**Table of band gap, electron affinity and surface energy for films that contain fluorine**

This table reports calculated band gap, electron affinity and surface energy for 19 films that contain fluorine. The calculations were made with PBE in GPAW.

| crystal | crystal structure | film | band gap (eV) | electron affinity (eV) | surface energy (J/m²) |
|---|---|---|---|---|---|
| Al4N3F3(100) | C2 | 8.2 Å | 2.384 | 2.5 | 0.86 |
| BaCa2F6(010) | Immm | 5.8 Å | 5.052 | 2.0 | 0.69 |
| SrZnPF(100) | P4/nmm | 8.1 Å | 1.299 | 2.6 | 0.67 |
| Ca2PbF6(10-10) | P-3m1 | 13.9 Å | 4.735 | 2.0 | 0.51 |
| CdF2(110) | fluorite | 9.7 Å | 2.697 | 4.6 | 0.50 |
| CaMgF4(010) | Cmmm | 10.7 Å | 5.634 | 2.3 | 0.50 |
| CaF2(111) | fluorite | 9.6 Å | 6.584 | 1.4 | 0.43 |
| BaClF(100) | P4/nmm | 6.6 Å | 4.703 | 1.3 | 0.42 |
| MgZnF4(100) | Cmmm | 6.7 Å | 4.375 | 4.8 | 0.41 |
| Rb2KCrF6(110) | Fm-3m | 9.5 Å | 1.958 | 2.2 | 0.36 |
| Na3HF2(001) | C2/m | 19.0 Å | 3.838 | 0.8 | 0.35 |
| SrMgF4(010) | Cmc2_1 | 7.4 Å | 6.302 | 1.8 | 0.34 |
| SrF2(111) | fluorite | 10.1 Å | 6.273 | 1.4 | 0.34 |
| SrCa2F6(110) | Immm | 9.8 Å | 6.441 | 1.4 | 0.33 |
| NaFeF3(110) | Cmcm | 6.0 Å | 0.354 | 3.5 | 0.31 |
| Pb2PF(11-20) | R-3m | 8.3 Å | 0.424 | 3.6 | 0.31 |
| NaYF4(11-20) | R-3m | 3.9 Å | 6.619 | 1.7 | 0.31 |
| KNaGeF6(110) | F-43m | 5.9 Å | 5.528 | 2.8 | 0.29 |
| CsNaF2(11-20) | R-3m | 7.6 Å | 4.677 | 0.9 | 0.06 |

No clear trend links the surface energies in the table to the electron affinities. Of the crystals in the table, Al4N3F3(100) has the highest surface energy (0.86 J/m²) and CsNaF2(11-20) the lowest (0.06 J/m²). The 5 crystals that contain sodium have a mean surface energy of 0.26 J/m², and the others one of 0.48 J/m².